Point defects in crystals that contain tin compared by maximum gap near the Fermi level and substitution energy

Below are 11 point defects in crystals that contain tin. For each, the table gives maximum gap near the Fermi level and substitution energy, calculated with PBEsol in the unnamed code.

| crystal | crystal structure | defect | max. gap near the Fermi level (eV) | substitution energy (eV) |
|---|---|---|---|---|
| Ge2SnO6 | C2/c | V-doped, cell of 36 atoms | 2.352 | −1.70 |
| SiGeSn2O8 | Imm2 | In-doped, cell of 48 atoms | 1.707 | 2.28 |
| CdSnO3 | R-3 | Al-doped, cell of 40 atoms | 0.990 | −2.73 |
| Ca2SnO4 | Pbam | C-doped, cell of 56 atoms | 0.985 | 8.93 |
| SnO2 | P4_2/mnm | Te-doped, cell of 24 atoms | 0.857 | 2.72 |
| Si5SnC6 | Cm | Al-doped, cell of 48 atoms | 0.805 | −1.39 |
| ZnSnP2 | I-42d | Se-doped, cell of 40 atoms | 0.796 | 2.14 |
| SnS2 | Fd-3m | Te-doped, cell of 48 atoms | 0.727 | 0.78 |
| BaAu2SnS4 | C222_1 | In-doped, cell of 32 atoms | 0.582 | 0.24 |
| SnPb3O6 | R-3 | Bi-doped, cell of 40 atoms | 0.458 | 2.23 |
| Sn3N4 | P31c | Ge-doped, cell of 28 atoms | 0.349 | −0.63 |

At the top of the range is C-doped Ca2SnO4, with the highest substitution energy: 8.93 eV. At the bottom is Al-doped CdSnO3, with −2.73 eV. No clear link between substitution energy and maximum gap near the Fermi level appears here.

For these defects, the charge is zero. Their energies are given for exchange of atoms with the pure elements.